Here we have 8 point defects in crystals that contain sulfur. Their outward shift of the neighbours and maximum gap near the Fermi level were computed with PBEsol, using VASP 6.6.1.

| crystal | crystal structure | defect | mean outward shift of neighbours (Å) | max. gap near the Fermi level (eV) |
|---|---|---|---|---|
| MgZnS2 | P-4m2 | Zn vacancy, +1.5% biaxial strain in the (001) plane, cell of 31 atoms | 0.06 | 2.446 |
| CdPbSeS | R3m | S-on-Pb antisite, cell of 28 atoms | -0.04 | 0.580 |
| PtS | P4_2/mmc | Pt vacancy, +1.5% biaxial strain in the (001) plane, cell of 31 atoms | 0.01 | 0.487 |
| LiYS2 | R-3m | Li vacancy, cell of 27 atoms | 0.07 | 1.815 |
| Cd3SeS2 | Imm2 | S-on-Se antisite, cell of 30 atoms | -0.09 | 0.800 |
| ZnS | wurtzite | Zn vacancy, cell of 35 atoms | -0.08 | 2.188 |
| Hf2SnS6 | – | Sn-on-S antisite (next to 2 Hf and 1 Sn), sheet, cell of 27 atoms | 0.18 | 0.388 |
| Zn3CdS4 | P3m1 | S vacancy (site 1 of 4), cell of 31 atoms | -0.19 | 1.399 |

For the outward shift of the neighbours, the extremes are the Sn-on-S antisite in Hf2SnS6 (0.18 Å) and the S vacancy in Zn3CdS4 (-0.19 Å). The outward shift of the neighbours and the maximum gap near the Fermi level appear to vary independently across this table.